The following table holds 19 point defects in crystals that contain mercury together with their defect formation energy and maximum shift of a host atom, all calculated by me with PET-OMat-S+D3(BJ) in UPET.

| crystal | crystal structure | defect | defect formation energy (eV) | max. shift of a host atom (Å) |
|---|---|---|---|---|
| MgHgI4 | P2_1/m | I vacancy (site 3 of 4), cell of 23 atoms | 2.21 | 2.12 |
| TiHg4GeSe8 | C2 | Hg vacancy (site 2 of 3), cell of 27 atoms | 1.53 | 1.31 |
| Zn3Hg3TeSe5 | P3m1 | Se-on-Hg antisite (next to 4 Se), cell of 36 atoms | 1.06 | 1.26 |
| CdHgTeSe | P3m1 | Te vacancy, cell of 35 atoms | 1.35 | 0.84 |
| Cd5HgS6 | Cm | S vacancy (site 3 of 6), cell of 23 atoms | 2.78 | 0.63 |
| In2HgTe4 | I-4 | H interstitial, cell of 36 atoms | 0.66 | 0.60 |
| HgZnTe2 | R3m | Zn vacancy, +2.4% biaxial strain in the (0001) plane, cell of 27 atoms | 1.70 | 0.42 |
| MgZnHg3Te5 | Imm2 | Hg vacancy (site 1 of 3), cell of 29 atoms | 1.56 | 0.41 |
| CdHg3Te4 | P-43m | Hg vacancy, cell of 31 atoms | 1.22 | 0.40 |
| ZnCdHgSe3 | Imm2 | Cd vacancy, cell of 29 atoms | 2.74 | 0.39 |
| Cd3HgTe2Se2 | P3m1 | Cd vacancy (site 3 of 3), cell of 31 atoms | 2.27 | 0.39 |
| Zn2CdHg3Te6 | Cm | Hg interstitial, cell of 25 atoms | 0.94 | 0.36 |
| MgHgTe2 | R3m | Hg interstitial, cell of 29 atoms | 1.05 | 0.29 |
| ZnHg2SeS2 | P3m1 | Hg-on-Zn antisite, cell of 24 atoms | 0.97 | 0.22 |
| GaCuHg2Se4 | I-42m | Cu vacancy, cell of 31 atoms | 0.26 | 0.14 |
| Zn4HgSe2S3 | R3m | Se-on-S antisite (site 3 of 3), cell of 30 atoms | 0.38 | 0.09 |
| KHgAs | P6_3/mmc | As vacancy, cell of 23 atoms | 1.06 | 0.09 |
| Cs4CdHgTe2 | R-3m | Hg-on-Cd antisite, −2% biaxial strain in the (0001) plane, cell of 32 atoms | -0.64 | 0.01 |
| Cd3HgTe4 | Pm | Hg-on-Cd antisite (site 2 of 3), cell of 32 atoms | 0.55 | 0.01 |

Crystals with a higher defect formation energy mostly have a larger maximum shift of a host atom as well. Not every pair follows this. For the Cd vacancy in ZnCdHgSe3 the defect formation energy is 2.74 eV and for the Se-on-Hg antisite in Zn3Hg3TeSe5 it is 1.06 eV, so the Cd vacancy in ZnCdHgSe3 has the higher defect formation energy, yet the maximum shift of a host atom of the Cd vacancy in ZnCdHgSe3, 0.39 Å, is smaller than that of the Se-on-Hg antisite in Zn3Hg3TeSe5, 1.26 Å. Nearly the same defect formation energy does not mean the same maximum shift of a host atom here: the Hg vacancy in TiHg4GeSe8 has 1.53 eV and 1.31 Å, the Hg vacancy in MgZnHg3Te5 has 1.56 eV and 0.41 Å. The defect energies are for neutral defects, with atoms exchanged with the pure elements.